### Crystals of space group P1 that contain nitrogen: lattice parameter c and mean nearest-neighbour distance

What follows is a table of 10 crystals of space group P1 that contain nitrogen. The lattice parameter c and mean nearest-neighbour distance in it were calculated at the PET-OMat-S+D3(BJ) level with UPET. Only the mean atomic mass is not a result of the calculations, since it is just the formula weight divided by the number of atoms. Keep in mind that calculations like these do not tell you whether all of these crystals can be made. Some of them exist only on paper.

| crystal | c (Å) | mean nearest-neighbour distance (Å) | mean atomic mass (u) |
|---|---|---|---|
| ScAl2Ga2N5 | 6.65 | 2.04 | 31 |
| Al3GaIn2P2N4 | 6.03 | 2.03 | 42 |
| YAlIn2N4 | 6.97 | 2.01 | 50 |
| ScAlGa2In2N6 | 5.80 | 1.97 | 44 |
| AlGaIn2N4 | 7.50 | 1.97 | 48 |
| Mg4SiGeSn2N8 | 6.75 | 1.93 | 34 |
| Zr3Si6Ge3N16 | 8.13 | 1.77 | 32 |
| Hf3Si6Ge3N16 | 8.12 | 1.77 | 41 |
| Si6Ge3Sn3N16 | 8.16 | 1.77 | 35 |
| H17C20N2ClO4 | 9.23 | 1.17 | 9 |

There is a general tendency for the mean nearest-neighbour distance to be smaller when the lattice parameter c is larger, but it is a tendency, not a strict rule. ScAl2Ga2N5 and ScAlGa2In2N6 go against the trend. The lattice parameter c is larger for ScAl2Ga2N5 (6.65 Å versus 5.80 Å), but the mean nearest-neighbour distance of ScAl2Ga2N5 (2.04 Å) is larger than that of ScAlGa2In2N6 (1.97 Å). The mean lattice parameter c is 6.59 Å for the 5 crystals that contain aluminium and 8.08 Å for all the others.